**Computed elastic constant C33, minimum optical phonon frequency, mean nearest-neighbour distance and shear modulus of selected crystals that contain niobium**

We calculated the elastic constant C33, minimum optical phonon frequency, mean nearest-neighbour distance and shear modulus of 19 crystals that contain niobium with SevenNet-l3i5, using SevenNet. The results are collected in the table.

| crystal | structure | C33 (GPa) | min. optical phonon at Γ (cm⁻¹) | mean nearest-neighbour distance (Å) | shear modulus (GPa) |
|---|---|---|---|---|---|
| Nb4TlO5F | P4/mmm | 150.45 | 31 | 2.208 | 60.3 |
| LiNb4O5F | P4/mmm | 218.65 | -188 | 2.174 | 48.3 |
| Na2TaNbO6 | R-3 | 222.89 | -118 | 2.086 | 54.5 |
| NbAlO4 | I4_1/a | 243.06 | 158 | 1.835 | 39.3 |
| NbGe2 | I4/mmm | 260.40 | 131 | 2.804 | 81.0 |
| ZrNbSiC | R3m | 261.59 | 154 | 2.365 | 81.8 |
| Na3Ta2NbO9 | P-3m1 | 278.84 | -108 | 2.157 | 99.8 |
| Cs3Ta2NbO9 | P-3m1 | 306.31 | -267 | 2.243 | 108.7 |
| NbSeF2 | P4/mmm | 311.96 | 71 | 2.183 | 39.9 |
| TaNb3Co8 | R3m | 326.78 | 44 | 2.502 | 71.8 |
| TiTa2NbCo8 | P3m1 | 333.32 | 65 | 2.491 | 58.1 |
| Ta3NbIr4 | I4/mmm | 341.64 | 56 | 2.803 | 60.9 |
| HfNbO4 | I4_1md | 359.73 | 68 | 2.046 | 69.2 |
| TaNbC | P3m1 | 437.72 | 148 | 2.202 | 89.3 |
| Zr2HfNb2N5 | I4mm | 443.05 | 72 | 2.242 | 101.5 |
| Hf2Ta2NbC5 | R-3m | 469.98 | 73 | 2.264 | 165.6 |
| Li2TaNbO6 | P4/m | 474.43 | -208 | 2.072 | 92.2 |
| Nb3CN2 | P-6m2 | 710.13 | 132 | 2.257 | 152.8 |
| Ta2Nb3N5 | P-6m2 | 828.49 | 86 | 2.240 | 188.7 |

The highest elastic constant C33 in the table belongs to Ta2Nb3N5, at 828.49 GPa. The lowest belongs to Nb4TlO5F, at 150.45 GPa. If one sorts the crystals by shear modulus, the elastic constant C33 mostly increases along with it: a higher shear modulus tends to come with a higher elastic constant C33. One exception is Na3Ta2NbO9. Its shear modulus is higher than that of HfNbO4 (99.8 GPa against 69.2 GPa), and still its elastic constant C33, at 278.84 GPa, is lower than that of HfNbO4, at 359.73 GPa. We also find the tendency broken for NbGe2 relative to TiTa2NbCo8. Even though the shear modulus of NbGe2 is higher (81.0 GPa, against 58.1 GPa for TiTa2NbCo8), the computed elastic constant C33 of NbGe2, 260.40 GPa, is lower than the 333.32 GPa obtained for TiTa2NbCo8. The 3 crystals that contain nitrogen have a mean elastic constant C33 of 660.56 GPa. For the others, the mean is 312.36 GPa. Read the phonon frequencies in the table with care. A negative value denotes an imaginary frequency, and this tells us that the structure is not stable in this form.